### Results for crystals that contain magnesium (density, volume per atom, maximum zone-centre phonon frequency without LO shift and shear modulus)

The table lists 12 crystals that contain magnesium with their density, volume per atom, maximum zone-centre phonon frequency without LO shift and shear modulus. Every value comes from my PBEsol calculations in VASP.

| crystal | density (g/cm³) | volume per atom (Å³) | max. phonon at Γ, no LO shift (cm⁻¹) | shear modulus (GPa) |
|---|---|---|---|---|
| KMgP (P4/nmm) | 2.131 | 24.517 | 341.5 | 22 |
| LiMgN (half-Heusler) | 2.456 | 10.197 | 494.5 | 86 |
| Mg7ZnSe8 (Cmmm) | 4.500 | 20.004 | 321.6 | 43 |
| MgHgSe2 (P3m1) | 5.761 | 27.585 | 269.9 | 14 |
| Li2MgIn (Heusler) | 3.490 | 18.199 | 337.6 | 23 |
| MgAl4CdO8 (F-43m) | 4.390 | 10.068 | 808.8 | 82 |
| MgSnN2 (I-42d) | 5.091 | 13.947 | 636.4 | 59 |
| LaMgNO (P4/mmm) | 5.322 | 15.070 | 482.6 | 71 |
| Mg3Hg2Te5 (I-4m2) | 5.450 | 33.885 | 274.2 | 13 |
| GdMg (CsCl type) | 5.582 | 27.006 | 213.1 | 21 |
| MgCd4Se4S (Imm2) | 5.048 | 27.035 | 328.1 | 16 |
| Mg2TeSe (I-42d) | 3.585 | 29.547 | 300.7 | 13 |

I averaged the shear modulus separately: 72 GPa for the 3 crystals that contain nitrogen, and 27 GPa for the rest. There is a loose tendency for crystals with a larger volume per atom to have a lower shear modulus. An exception I noticed is LiMgN: its volume per atom of 10.197 Å³ is above the 10.068 Å³ of MgAl4CdO8, but its shear modulus, 86 GPa, is higher than the 82 GPa I get for MgAl4CdO8.